# Films that contain nitrogen: minimum direct gap, electron affinity and ionisation energy

This table lists the minimum direct gap, electron affinity and ionisation energy of 10 films that contain nitrogen. The values were calculated with PBE0@PBE in GPAW 26.7.0. The structures used here come from an earlier relaxation with PBEsol.

\begin{tabular}{lrrrrr}
\hline
crystal & crystal structure & film & minimum direct gap (eV) & electron affinity (eV) & ionisation energy (eV) \\
\hline
TaNO(001) & P2\_1/c & 7.7 Å & 3.8 & 4.2 & 8.033 \\
BN(110) & – & 8 Å, B at the surface & 5.3 & 3.3 & 7.894 \\
GaN(110) & zinc blende & 9.6 Å & 3.5 & 3.5 & 7.045 \\
GaInN2(010) & Cm & 8.4 Å & 2.4 & 4.2 & 6.569 \\
InAlN2(11-20) & P3m1 & 8.3 Å & 2.8 & 3.7 & 6.500 \\
GaAlN2(110) & P4/mmm & 14.5 Å & 3.3 & 2.8 & 5.493 \\
YAlN2(11-20) & P3m1 & 6.9 Å & 3.6 & 1.5 & 5.088 \\
YIn2N3(010) & Immm & 7.2 Å & 1.9 & 3.1 & 5.010 \\
Ba3GaN3(0001) & P6\_3/m & 8.5 Å & 2.3 & 1.8 & 3.932 \\
Li4HN(001) & – & 10 Å, Li at the surface & 2.8 & 1.0 & 3.603 \\
\hline
\end{tabular}

When the minimum direct gap is larger, the ionisation energy is usually higher too. Comparing YAlN2(11-20) and GaInN2(010) shows an exception. The minimum direct gap is larger for YAlN2(11-20) (3.6 eV) than for GaInN2(010) (2.4 eV). The ionisation energy, however, is lower for YAlN2(11-20) (5.088 eV) than for GaInN2(010) (6.569 eV).

Li4HN(001) and YIn2N3(010) also do not follow the tendency. Of the two, Li4HN(001) has the larger minimum direct gap, 2.8 eV compared with 1.9 eV. Its ionisation energy, however, is lower. It is 3.603 eV for Li4HN(001) and 5.010 eV for YIn2N3(010). The table spans values of the minimum direct gap from 1.9 eV to 5.3 eV. The top value is found for BN(110). The bottom value is found for YIn2N3(010).